Calculated elastic constant C11, Young's modulus and minimum direct gap of crystals that contain gallium

Here we compare 11 crystals that contain gallium in terms of their elastic constant C11, Young's modulus and minimum direct gap. The values were computed with PBE, using the unnamed plane-wave code.

```
crystal             C11 (GPa)  Young's modulus (GPa)  minimum direct gap (eV)
GaB5P6 (P31m)           326.1                    294                     1.15
GaBO3 (R-3c)            390.6                    251                     3.80
Ca6GaN5 (P6_3/mcm)      140.4                     75                     0.93
Sc4GaN5 (I4/mmm)        400.7                    344                     0.20
Ga2HgSe4 (I-4)           46.2                     46                     0.91
ScGa3C3 (P6_3/mmc)      360.8                    281                     1.51
AlGaO3 (R32)            395.5                    284                     3.90
Sc3GaN4 (P-43m)         178.2                    128                     1.94
AlGaAg2Te4 (I-4)         56.8                     44                     0.57
Ga2HgTe4 (I-4)           37.5                     38                     0.67
LaGaIn2O6 (R3)          239.7                    138                     2.07
```

- Of the crystals in the table, Sc4GaN5 has the highest Young's modulus, at 344 GPa, and Ga2HgTe4 the lowest, at 38 GPa.
- On the whole, the elastic constant C11 is higher in crystals whose Young's modulus is higher, although not in every case.
- Compare GaB5P6 with GaBO3. Although GaB5P6 has the higher Young's modulus (294 GPa versus 251 GPa), its elastic constant C11 of 326.1 GPa is lower than that of GaBO3, which is 390.6 GPa.
- A useful split is between the 3 crystals that contain scandium and the others. The mean Young's modulus is 251 GPa for the former and 146 GPa for the latter.